Calculated refractive indices at 589 nm with excitons of crystals that contain oxygen

Listed below are 16 crystals that contain oxygen with their refractive indices at 589 nm with excitons, as obtained from G0W0+BSE calculations in VASP. The crystal structures were relaxed beforehand with HSE06. The mean atomic mass derives from the composition alone and was not part of the calculations.

\begin{tabular}{lrr}
\hline
crystal & mean atomic mass (u) & refractive index at 589 nm, with excitons \\
\hline
Ba2HfTiO6 (P4/mmm) & 59.7 & 2.32 \\
NaTaO3 (R3c) & 50.4 & 2.35 \\
BaHfAl2O6 (R32) & 46.6 & 2.08 \\
ScAgO2 (R-3m) & 46.2 & 2.48 \\
Y2O3 (P-3m1) & 45.2 & 2.01 \\
Zr2HfTiO8 (Cmm2) & 44.7 & 2.20 \\
Ca2HfTiO6 (P4/mmm) & 40.3 & 2.18 \\
BaZrAl2O6 (R32) & 37.9 & 2.12 \\
BaTiAl2O6 (R32) & 33.5 & 2.34 \\
NaNbO3 (cubic perovskite) & 32.8 & 2.44 \\
NbAlO4 (C2/m) & 30.6 & 1.98 \\
Ca2Ti2SO5 (Fmm2) & 28.8 & 2.11 \\
SiGeO4 (P222\_1) & 27.5 & 1.57 \\
Na4InBH8Cl2O8 (P-4m2) & 17.7 & 1.58 \\
Na3LiC2O6 (P-6m2) & 16.3 & 1.52 \\
Li2CO3 (P6\_3/mmc) & 12.3 & 1.61 \\
\hline
\end{tabular}

The refractive index at 589 nm with excitons is highest for ScAgO2 (2.48) and lowest for Na3LiC2O6 (1.52). The table shows a tendency for the mean atomic mass to be higher in crystals whose refractive index at 589 nm with excitons is higher. Against the trend, NaNbO3, although its refractive index at 589 nm with excitons (2.44) is higher than that of BaHfAl2O6 (2.08), has a mean atomic mass of 32.8 u, which is lower than the 46.6 u of BaHfAl2O6. Going down the group, the refractive index at 589 nm with excitons diminishes steadily: BaTiAl2O6 2.34, BaZrAl2O6 2.12, BaHfAl2O6 2.08. Ba2HfTiO6 and BaTiAl2O6 have nearly the same refractive index at 589 nm with excitons (2.32 and 2.34), but their mean atomic mass differs clearly: 59.7 u and 33.5 u.